## Volume per atom and density of crystals of three elements

The table holds 12 crystals of three elements. It lists their volume per atom and density. GPAW was used to compute these with PBEsol. The mean atomic mass is not a calculated result. It follows from the formula.

| crystal | structure | volume per atom (Å³) | mean atomic mass (u) | density (g/cm³) |
|---|---|---|---|---|
| CuPbBi2 | P4/mmm | 25.419 | 172.18 | 11.25 |
| V2WC3 | P-62c | 9.505 | 53.63 | 9.37 |
| Pb4Te3Se | Pm-3m | 32.017 | 161.32 | 8.37 |
| NbCr2Ga | Ama2 | 13.472 | 66.66 | 8.22 |
| InTlSe2 | I4/mcm | 26.967 | 119.29 | 7.35 |
| CoNiSi2 | P2_1 | 10.861 | 43.45 | 6.64 |
| Ba2In2O5 | Ima2 | 16.863 | 64.92 | 6.39 |
| SiGe5Sn2 | I-42m | 25.201 | 78.58 | 5.18 |
| InSiB | P6_3/mmc | 16.504 | 51.24 | 5.16 |
| ScVB2 | Pmn2_1 | 10.719 | 29.38 | 4.55 |
| CuGeP2 | R3m | 18.515 | 49.53 | 4.44 |
| Ti3Al8Mo | Amm2 | 15.388 | 37.95 | 4.10 |

Pb4Te3Se has the largest volume per atom in the table, at 32.017 Å³. V2WC3 has the smallest, at 9.505 Å³. The mean atomic mass mostly grows with the volume per atom. A few crystals may break this pattern. CuGeP2 and NbCr2Ga go against this tendency. CuGeP2 has the larger volume per atom, 18.515 Å³ against 13.472 Å³. Yet its mean atomic mass is lower, 49.53 u against 66.66 u. Ti3Al8Mo and V2WC3 likewise go against the tendency. The volume per atom of Ti3Al8Mo (15.388 Å³) is larger than that of V2WC3 (9.505 Å³). Even so, the mean atomic mass of Ti3Al8Mo (37.95 u) is lower than that of V2WC3 (53.63 u). Compare CuPbBi2 with SiGe5Sn2. Their volumes per atom are close, 25.419 Å³ and 25.201 Å³. Their mean atomic masses are not, 172.18 u and 78.58 u.